This table holds calculated mean nearest-neighbour distance, electron affinity, minimum direct gap and ionisation energy for 10 films with (110) faces that contain oxygen. The calculations were done in the unnamed code at the r2SCAN+D3(BJ)-ATM level.

```
crystal        crystal structure    film  mean nearest-neighbour distance (Å)  electron affinity (eV)  minimum direct gap (eV)  ionisation energy (eV)
K2O(110)            antifluorite   4.5 Å                                2.562                     1.1                      1.2                   2.263
Mg3Zn2O5(110)             I4/mmm   8.5 Å                                2.093                     2.3                      3.2                   5.070
ZrO2(110)                 P2_1/c  10.9 Å                                2.042                     1.9                      4.2                   6.081
Bi2SeO6(110)                Ccce   5.3 Å                                1.862                     3.0                      3.5                   6.550
Ca2Ge3O8(110)               C2/m  10.3 Å                                1.876                     3.1                      3.8                   6.846
ThSiO4(110)             I4_1/amd   5.0 Å                                1.752                     2.7                      4.4                   7.066
SnO2(110)                   Pbcn   3.7 Å                                1.970                     5.7                      2.3                   8.009
HfSiO4(110)             I4_1/amd  11.6 Å                                1.708                     3.1                      5.2                   8.235
GeO2(110)                 rutile  12.5 Å                                1.837                     6.0                      2.3                   8.268
BSbO4(110)              I4_1/amd   8.9 Å                                1.584                     6.3                      2.2                   8.505
```

- No crystal in the table exceeds the mean nearest-neighbour distance of K2O(110), which is 2.562 Å, and none falls below that of BSbO4(110), which is 1.584 Å.
- In most cases, the crystals with a higher ionisation energy are those with a smaller mean nearest-neighbour distance.
- One exception is SnO2(110). Its ionisation energy is higher than that of Bi2SeO6(110) (8.009 eV against 6.550 eV), and still its mean nearest-neighbour distance, at 1.970 Å, is larger than that of Bi2SeO6(110), at 1.862 Å.